Crystals that contain ruthenium, calculated mean nearest-neighbour distance and density

This section collects mean nearest-neighbour distance and density for 13 crystals that contain ruthenium. All values are my own WC results from GPAW 26.7.0.

```
crystal            mean nearest-neighbour distance (Å)  density (g/cm³)
TiRu2Mo (P4/mmm)                                  2.62            10.02
AgRu (P4/mmm)                                     2.63            11.50
RuW (P4/mmm)                                      2.73            16.17
RuTeSe (Pmn2_1)                                   2.50             8.41
RuSi (P2_13)                                      2.39             8.23
Al2Ru (I4/mmm)                                    2.59             6.22
RuPbAsP (P3m1)                                    2.42             7.47
Al3AuRu2 (P4/mmm)                                 2.58             9.44
PtRu (P4/nmm)                                     2.65            17.22
Ru3W (P6_3/mmc)                                   2.68            14.50
AlCu2Ru (Heusler)                                 2.54             8.36
TiRu2W (P4/mmm)                                   2.63            12.51
IrRu3 (P6_3/mmc)                                  2.65            15.16
```

On the whole, the mean nearest-neighbour distance rises with the density, though not for every pair. RuTeSe goes against this. Its density is higher than that of Al2Ru (8.41 g/cm³ against 6.22 g/cm³), yet its mean nearest-neighbour distance is smaller (2.50 Å against 2.59 Å). At the top end of mean nearest-neighbour distance is RuW with 2.73 Å. At the bottom end is RuSi with 2.39 Å.